Listed below are 16 films with (110) faces with their surface energy, minimum direct gap and electron affinity, all calculated with PBE in VASP.

<table>
<tr><th>crystal</th><th>crystal structure</th><th>film</th><th>surface energy (J/m²)</th><th>minimum direct gap (eV)</th><th>electron affinity (eV)</th></tr>
<tr><td>TiCoSb(110)</td><td>half-Heusler</td><td>12.5 Å</td><td>1.7</td><td>0.3</td><td>4.057</td></tr>
<tr><td>LiZnN(110)</td><td>half-Heusler</td><td>8.7 Å</td><td>1.0</td><td>0.6</td><td>3.342</td></tr>
<tr><td>Lu2Si2O7(110)</td><td>C2/m</td><td>15.9 Å</td><td>1.0</td><td>4.2</td><td>2.440</td></tr>
<tr><td>LiBO2(110)</td><td>I-42d</td><td>6.0 Å</td><td>0.7</td><td>5.7</td><td>1.075</td></tr>
<tr><td>Li3Sb(110)</td><td>Fm-3m</td><td>9.3 Å</td><td>0.5</td><td>0.9</td><td>2.881</td></tr>
<tr><td>SnS2(110)</td><td>I-42d</td><td>15.2 Å</td><td>0.5</td><td>1.4</td><td>5.126</td></tr>
<tr><td>SrCa2BiP(110)</td><td>P4/mmm</td><td>12.3 Å</td><td>0.4</td><td>0.6</td><td>3.426</td></tr>
<tr><td>InSb(110)</td><td>zinc blende</td><td>9.3 Å</td><td>0.3</td><td>0.7</td><td>3.871</td></tr>
<tr><td>BaSrO2(110)</td><td>P4/mmm</td><td>13.6 Å</td><td>0.3</td><td>2.0</td><td>1.103</td></tr>
<tr><td>ZnSe(110)</td><td>zinc blende</td><td>8.1 Å</td><td>0.3</td><td>1.8</td><td>3.893</td></tr>
<tr><td>Na2Te(110)</td><td>antifluorite</td><td>15.5 Å</td><td>0.3</td><td>2.1</td><td>2.657</td></tr>
<tr><td>LiGaO2(110)</td><td>P4/mmm</td><td>4.2 Å</td><td>0.2</td><td>1.6</td><td>4.626</td></tr>
<tr><td>Sn2TeS3(110)</td><td>Imm2</td><td>10.9 Å</td><td>0.2</td><td>0.2</td><td>5.370</td></tr>
<tr><td>CsCl(110)</td><td>rock salt</td><td>7.5 Å</td><td>0.2</td><td>3.8</td><td>1.442</td></tr>
<tr><td>KCl(110)</td><td>CsCl type</td><td>8.1 Å</td><td>0.2</td><td>4.1</td><td>1.408</td></tr>
<tr><td>CsI(110)</td><td>rock salt</td><td>11.1 Å</td><td>0.1</td><td>3.5</td><td>1.692</td></tr>
</table>

LiBO2(110) has the largest minimum direct gap in the table, at 5.7 eV, and Sn2TeS3(110) the smallest, at 0.2 eV. As a rule, though not always, the entries with a larger electron affinity show a smaller minimum direct gap. LiGaO2(110) and LiZnN(110) run against this tendency: LiGaO2(110) has the larger electron affinity of the two (4.626 eV against 3.342 eV), yet its minimum direct gap is larger (1.6 eV against 0.6 eV).